The mean nearest-neighbour distance and formation energy shown here for 15 crystals of space group Amm2 come from PBEsol calculations run in Quantum ESPRESSO 7.5.

| crystal | mean nearest-neighbour distance (Å) | formation energy (eV/atom) |
|---|---|---|
| CsNbS3 | 2.5093 | -1.04 |
| MgZn2CdO4 | 1.9857 | -1.61 |
| RbKCu2O4 | 2.0413 | -1.06 |
| Pd5PtSi3 | 2.4432 | -0.76 |
| Ni5PdGe3 | 2.3651 | -0.35 |
| B4AsP2N | 1.7896 | -0.16 |
| ZrHf3O8 | 2.0678 | -3.60 |
| TaMnB2 | 2.0354 | -0.61 |
| Nb3B2C | 1.9534 | -0.37 |
| MnFeCo3Pd3 | 2.5333 | 0.03 |
| TaNbB2 | 2.1352 | -0.86 |
| Ti2SO3 | 2.0211 | -2.57 |
| Ni5AuSn2 | 2.5686 | -0.14 |
| Sc2Hf4FeSb2 | 2.7401 | -0.47 |
| Zr5Hf5Pt6 | 2.7584 | -0.85 |

The mean nearest-neighbour distance doesn't follow the formation energy in any obvious pattern across this table. Compare TaNbB2 and Zr5Hf5Pt6: almost the same formation energy, at -0.86 eV/atom and -0.85 eV/atom, but a mean nearest-neighbour distance of 2.1352 Å against 2.7584 Å. The mean nearest-neighbour distance ranges from 1.7896 Å for B4AsP2N up to 2.7584 Å for Zr5Hf5Pt6.